# Crystals of space group I4/mmm: density of states near the Fermi level and Fermi velocity

We calculated the density of states near the Fermi level and Fermi velocity of 10 crystals of space group I4/mmm. The method was LDA, and the program was SIESTA 5.4.2. All calculations start from structures that PBEsol had already relaxed.

```
crystal  DOS within 0.2 eV of the Fermi level (states/eV per atom)  mean Fermi velocity (×10⁵ m/s)
NbPd3                                                          0.5                             4.6
ScAu2                                                          0.4                             5.8
ZrH2                                                           0.2                             4.4
Ti2AlAg                                                        1.3                             3.3
TaAl2Ni                                                        0.8                             2.7
Ta2CuIr                                                        0.7                             4.5
NbH                                                            0.5                             4.7
HfH2                                                           0.2                             5.0
TaAl2Pt                                                        0.6                             3.6
WGe2                                                           0.3                             4.8
```

There is an inverse tendency between density of states near the Fermi level and Fermi velocity. Crystals with a higher density of states near the Fermi level mostly show a lower Fermi velocity. The trend does not hold for NbH and ZrH2. NbH has a higher density of states near the Fermi level than ZrH2 (0.5 states/eV per atom and 0.2 states/eV per atom). Its Fermi velocity of 4.7 ×10⁵ m/s is still higher than the 4.4 ×10⁵ m/s of ZrH2. Of the crystals listed, 3 contain aluminium. These have a mean density of states near the Fermi level of 0.9 states/eV per atom, compared with 0.4 states/eV per atom for the remainder.